### Formation energy and lattice parameter a of crystals of space group P4_2nm that contain oxygen

For 8 crystals of space group P4_2nm that contain oxygen, the formation energy and lattice parameter a were calculated with PBEsol using VASP 6.6.1, and the results are given below. The mean atomic mass was not a result of the calculations. It followed directly from the formula. Some of these crystals exist only on paper, and calculations of this kind did not establish whether all of them can be made.

```
crystal   formation energy (eV/atom)  mean atomic mass (u)  a (Å)
TaNbGeO6                     −2.4140                  49.2   4.81
ZrCuWO6                      −2.2099                  48.3   4.77
ZrCuTeO6                     −1.7372                  42.0   4.76
ZrCuMoO6                     −2.1153                  38.5   4.76
TaNbMnO6                     −2.5485                  47.2   4.75
TaNbZnO6                     −2.5417                  48.4   4.74
MgTaNbO6                     −2.8895                  43.8   4.73
TiNbAlO6                     −2.9848                  29.3   4.58
```

TaNbGeO6 had the largest lattice parameter a in the table (4.81 Å), and TiNbAlO6 had the smallest lattice parameter a (4.58 Å). As a tendency, the formation energy was higher for crystals with a larger lattice parameter a. One exception was TaNbGeO6: its lattice parameter a was larger than that of ZrCuTeO6 (4.81 Å against 4.76 Å), yet its formation energy was lower (−2.4140 eV/atom against −1.7372 eV/atom).